Table of volume per atom, minimum direct gap and density for crystals that contain hafnium

The table below collects the volume per atom, minimum direct gap and density for 6 crystals that contain hafnium. Every value comes from an r2SCAN+D3(BJ)+SOC calculation carried out in the unnamed plane-wave code.

```
crystal  structure  volume per atom (Å³)  minimum direct gap (eV)  density (g/cm³)
ZrHfSe4      P-4m2                 23.56                    0.649             6.88
Hf2SeS3         Cm                 23.11                    1.111             6.37
ZrHfS4       P-4m2                 20.31                    1.247             5.42
Hf2Se3S       P3m1                 24.46                    1.384             7.08
HfO2      P4_2/mnm                 12.48                    4.544             9.34
ZrHfO4       P-4m2                 11.09                    4.941             8.33
```

A larger minimum direct gap mostly goes together with a smaller volume per atom in this set, with some exceptions. One departure from this trend is Hf2Se3S: its minimum direct gap of 1.384 eV is larger than that of Hf2SeS3 (1.111 eV), yet its volume per atom, 24.46 Å³, is larger than the 23.11 Å³ of Hf2SeS3. Among the crystals listed, the largest volume per atom belongs to Hf2Se3S (24.46 Å³) and the smallest volume per atom to ZrHfO4 (11.09 Å³). The 3 crystals that contain selenium have a mean volume per atom of 23.71 Å³, compared with 14.63 Å³ for the rest. In the series ZrHfO4 11.09 Å³, ZrHfS4 20.31 Å³, ZrHfSe4 23.56 Å³, where only one element changes as it moves down its group, the volume per atom rises at every step.